Point defects in crystals that contain carbon: maximum atomic spin moment and maximum gap near the Fermi level

The following table collects maximum atomic spin moment and maximum gap near the Fermi level for 6 point defects in crystals that contain carbon. These are calculated values, obtained with r2SCAN using VASP 6.6.1. These calculations start from structures that had been relaxed with PBEsol, not with the method used for the values themselves.

```
crystal  crystal structure                                                              defect  max. spin moment of an atom (μB)  max. gap near the Fermi level (eV)
HfC                 P6_3mc                                           N-doped, cell of 32 atoms                             0.057                                0.68
Si4SnC5                 Cm                           C vacancy (site 4 of 5), cell of 29 atoms                             0.205                                0.67
SiC               wurtzite                                        Si vacancy, cell of 47 atoms                             0.259                                1.39
C                 I4_1/amd  C vacancy, −1% biaxial strain in the (001) plane, cell of 31 atoms                             0.288                                1.45
NiCN2                 Cmcm                                        Ni vacancy, cell of 31 atoms                             1.447                                0.69
NiCO3                 R-3c                                        Ni vacancy, cell of 39 atoms                             1.706                                2.03
```

- If we compare the maximum atomic spin moment with the maximum gap near the Fermi level, we see a general tendency for a larger maximum atomic spin moment to come with a larger maximum gap near the Fermi level.
- The C vacancy in Si4SnC5 and N-doped HfC are one example that goes against this tendency. The C vacancy in Si4SnC5 has the larger maximum atomic spin moment (0.205 μB against 0.057 μB), but its maximum gap near the Fermi level is smaller: 0.67 eV against 0.68 eV.
- Of all the crystals listed, the Ni vacancy in NiCO3 has the largest maximum gap near the Fermi level, at 2.03 eV. The smallest maximum gap near the Fermi level belongs to the C vacancy in Si4SnC5, at 0.67 eV.